Defect formation energy and outward shift of the neighbours for a set of point defects in crystals that contain scandium

Here we list defect formation energy and outward shift of the neighbours for 10 point defects in crystals that contain scandium. The calculations used PBE and were run in GPAW 26.7.0.

```
crystal     crystal structure                                                                 defect  defect formation energy (eV)  mean outward shift of neighbours (Å)
ScIn3O6                    R3                      Sc-on-In antisite (site 2 of 3), cell of 30 atoms                         -4.95                                 -0.06
ScGaS3                      –                             Sc-on-Ga antisite, sheet, cell of 35 atoms                         -2.25                                  0.12
ScAlGa4As6                 Cm                             As vacancy (site 4 of 6), cell of 35 atoms                          2.36                                 -0.41
Sc2GaBi3                P-6m2                             Bi vacancy (6-fold site), cell of 23 atoms                          2.44                                  0.14
Sc2MnSe4               spinel                                           Se vacancy, cell of 27 atoms                          3.47                                  0.78
Sc2PBr3                P4/mmm                             Br vacancy (4-fold site), cell of 23 atoms                          3.61                                  0.00
ScAlCS                   Pmm2                                            S vacancy, cell of 31 atoms                          4.00                                 -0.04
ScNbB2                 Pmc2_1                                           Sc vacancy, cell of 31 atoms                          4.46                                  0.03
ScTaB4                   Pmmm  Sc vacancy, −1.5% biaxial strain in the (001) plane, cell of 23 atoms                          4.48                                 -0.02
ScRh3B                  Pm-3m                                    Rh-on-Sc antisite, cell of 40 atoms                          5.25                                 -0.06
```

The outward shift of the neighbours is largest for the Se vacancy in Sc2MnSe4 and smallest for the As vacancy in ScAlGa4As6. The values are 0.78 Å and -0.41 Å. Knowing the defect formation energy of a crystal here does not help predict its outward shift of the neighbours.